Using the unnamed code and the LDA+SOC method, we computed the densities for 7 crystals that contain platinum, and the table gathers them in one place. The mean atomic mass was not computed in the calculations but derived from the formula.

| crystal | density (g/cm³) | mean atomic mass (u) |
|---|---|---|
| AlPt3 (I4/mcm) | 17.83 | 153.06 |
| PtPb2 (fluorite) | 13.90 | 203.16 |
| In2Pt (antifluorite) | 11.24 | 141.57 |
| HfPtSe2S2 (P2/m) | 7.94 | 99.27 |
| PtSnSe2S2 (P2/m) | 7.10 | 89.31 |
| ZrPtSe2S2 (P2/m) | 6.81 | 84.73 |
| TiPtSe2S2 (P2/m) | 6.74 | 77.50 |

No crystal here exceeds AlPt3 in density, which reaches 17.83 g/cm³, and none falls below TiPtSe2S2, at 6.74 g/cm³. The density and the mean atomic mass are broadly linked, in that crystals with a higher density mostly show a higher mean atomic mass. Compare AlPt3 and PtPb2: the density is higher for AlPt3 (17.83 g/cm³, against 13.90 g/cm³), while the mean atomic mass is lower (153.06 u, against 203.16 u). The atoms of PtPb2 are heavier than those of AlPt3, yet PtPb2 is still the less dense crystal. This is because its atoms are more spread out, with a volume per atom of 24.27 Å³ against 14.26 Å³.